# Crystals of three elements and their degree of spin polarisation near the Fermi level and density of states near the Fermi level

I ran 6 crystals of three elements through VASP at the r2SCAN level. The table gives their degree of spin polarisation near the Fermi level and density of states near the Fermi level. I didn't relax the structures with the method used here. They had been relaxed with PBEsol beforehand.

| crystal | structure | degree of spin polarisation (%) | DOS within 0.2 eV of the Fermi level (states/eV per atom) |
|---|---|---|---|
| YHfFe4 | F-43m | 24.40 | 0.3 |
| BiFeO3 | R3c | 27.62 | 0.3 |
| YZrFe4 | F-43m | 28.90 | 0.4 |
| Nb2MnB2 | P4/mbm | 38.34 | 0.4 |
| V3Te2Se | P-6m2 | 47.11 | 0.7 |
| CeCuSn | P6_3mc | 95.80 | 1.5 |

YHfFe4 has the lowest degree of spin polarisation near the Fermi level here, 24.40 %. At the other end is CeCuSn, with 95.80 %. Density of states near the Fermi level and degree of spin polarisation near the Fermi level tend to go together. Where the density of states near the Fermi level is higher, the degree of spin polarisation near the Fermi level is usually higher too. The 3 crystals that contain iron have a mean degree of spin polarisation near the Fermi level of 26.97 %. The others average 60.42 %.